### Ionisation energy, minimum direct gap and electron affinity for a set of films with (100) faces

Listed below are the ionisation energy, minimum direct gap and electron affinity of 16 films with (100) faces. None of the values is taken from experiment: each was calculated with LDA, with Quantum ESPRESSO used for the runs.

```
crystal,crystal structure,film,ionisation energy (eV),minimum direct gap (eV),electron affinity (eV)
Al2O3(100),C2/m,22.7 Å,7.026,4.69,2.602
Sr2ZrTiO6(100),I4/m,11.1 Å,6.490,3.08,3.425
Cd2SeS(100),Pmn2_1,4.2 Å,6.149,2.15,4.002
Zn4CdSe5(100),I-4m2,8.0 Å,5.760,1.58,4.181
GaAlP2(100),P-4m2,17.3 Å,5.635,1.45,4.703
Ag2Se(100),Cmcm,9.0 Å,5.606,0.70,4.919
Ga3AsP2(100),I-4m2,3.9 Å,5.454,1.64,3.811
Zr2Hf3O10(100),–,"9 Å, Zr at the surface",5.304,2.99,2.310
In3AsP2(100),Imm2,6.3 Å,5.263,0.85,4.876
Zn5TeS4(100),I-4m2,7.7 Å,5.201,1.37,3.830
In3As2P(100),C2,6.3 Å,5.136,0.29,4.852
GaIn2As3(100),I-4m2,8.3 Å,5.024,0.77,4.252
SnPb4Se5(100),I4/mmm,8.5 Å,4.656,0.75,3.989
Sc2InN3(100),C2/m,9.5 Å,4.479,0.16,4.333
ScInN2(100),C2/m,6.8 Å,4.366,1.98,2.940
BaCuTeF(100),P4/nmm,4.3 Å,3.666,0.81,2.858
```

If the crystals are compared pairwise, the one with the larger minimum direct gap mostly has the smaller electron affinity. An exception to this is found in Cd2SeS(100) and BaCuTeF(100). The minimum direct gap of Cd2SeS(100) is larger (2.15 eV against 0.81 eV), yet its electron affinity is larger, at 4.002 eV compared with 2.858 eV.